**Computed elastic constant C12, mean nearest-neighbour distance and elastic constant C11 of crystals of three elements**

The elastic constant C12, mean nearest-neighbour distance and elastic constant C11 of 10 crystals of three elements were calculated with SevenNet-l3i5+D3(BJ) in SevenNet 0.13.0 and are listed below.

| crystal | structure | C12 (GPa) | mean nearest-neighbour distance (Å) | C11 (GPa) |
|---|---|---|---|---|
| SiSbTe3 | R-3 | 20.22 | 2.5991 | 56 |
| Li3AgCl4 | R-3m | 20.29 | 2.5598 | 57 |
| Ga4Se3S | P3m1 | 38.28 | 2.4366 | 87 |
| AlIn3As4 | P3m1 | 42.45 | 2.5761 | 90 |
| AlIn2As3 | P3m1 | 42.68 | 2.5518 | 95 |
| AlIn3P4 | P3m1 | 40.41 | 2.4762 | 111 |
| Ge2SeS3 | P3m1 | 43.91 | 2.4387 | 123 |
| TiSnS4 | P-3m1 | 41.15 | 2.5002 | 139 |
| In2CS | R3m | 59.47 | 2.2812 | 142 |
| Y3AlO6 | R3 | 142.79 | 2.0390 | 282 |

Crystals with a larger mean nearest-neighbour distance mostly have a lower elastic constant C11. Counterexample: TiSnS4 and Ga4Se3S. Mean nearest-neighbour distance: 2.5002 Å and 2.4366 Å. Elastic constant C11: 139 GPa and 87 GPa. So TiSnS4 has the larger mean nearest-neighbour distance and yet the higher elastic constant C11. The largest mean nearest-neighbour distance belongs to SiSbTe3, at 2.5991 Å. The smallest belongs to Y3AlO6, at 2.0390 Å.